## Density, mean nearest-neighbour distance, effective electron mass and Young's modulus of crystals that contain germanium from calculation

The table lists the density, mean nearest-neighbour distance, effective electron mass and Young's modulus of 6 crystals that contain germanium, calculated with r2SCAN in the unnamed plane-wave code.

| crystal | density (g/cm³) | mean nearest-neighbour distance (Å) | electron mass (mₑ) | Young's modulus (GPa) |
|---|---|---|---|---|
| BaSr2MgGe2O8 (P-3m1) | 5.21 | 1.932 | 0.405 | 152.96 |
| ScGa11Ge6O30 (P1) | 5.36 | 1.817 | 0.302 | 182.27 |
| Si9GeSn2 (P31m) | 3.46 | 2.403 | 0.287 | 137.70 |
| SiGe2SnO8 (Immm) | 6.03 | 1.843 | 0.287 | 331.13 |
| SiGeSn2O8 (Imm2) | 6.25 | 1.855 | 0.267 | 283.21 |
| Ge2SnN4 (P2_1/m) | 5.54 | 1.862 | 0.202 | 162.88 |

Crystals with a larger mean nearest-neighbour distance mostly have a lower Young's modulus. SiGe2SnO8 and ScGa11Ge6O30 run against this tendency. The mean nearest-neighbour distance is 1.843 Å for SiGe2SnO8 and 1.817 Å for ScGa11Ge6O30, but the Young's modulus of SiGe2SnO8, 331.13 GPa, is higher than that of ScGa11Ge6O30, 182.27 GPa. In this set, ScGa11Ge6O30 has the smallest mean nearest-neighbour distance, 1.817 Å, and Si9GeSn2 the largest, 2.403 Å.